Computed with PBEsol+U (SIESTA): maximum atomic spin moment and gap between filled and empty levels for 8 point defects in crystals that contain oxygen. Geometries come from an earlier relaxation with r2SCAN.

| crystal | crystal structure | defect | max. spin moment of an atom (μB) | gap between filled and empty levels (eV) |
|---|---|---|---|---|
| Ga2O3 | C2/m | Fe-doped, cell of 40 atoms | 4.186 | 2.238 |
| LiVPO5 | Pnma | Mg-doped, cell of 32 atoms | 1.381 | 0.000 |
| WO3 | ReO3 type | H interstitial, cell of 33 atoms | 0.814 | 0.000 |
| Ti2N2O | Cmc2_1 | P-doped, cell of 30 atoms | 0.646 | 0.501 |
| TiSiO4 | F-43m | Nb-doped, cell of 24 atoms | 0.524 | 0.000 |
| BaCu2O2 | I4_1/amd | P-doped, cell of 30 atoms | 0.436 | 0.000 |
| TiO2 | P6_422 | 5.56% F | 0.344 | 0.193 |
| Ba2CuO2F | R-3m | Mg-doped, cell of 42 atoms | 0.328 | 0.221 |

I see no consistent link between the gap between filled and empty levels and the maximum atomic spin moment in these data.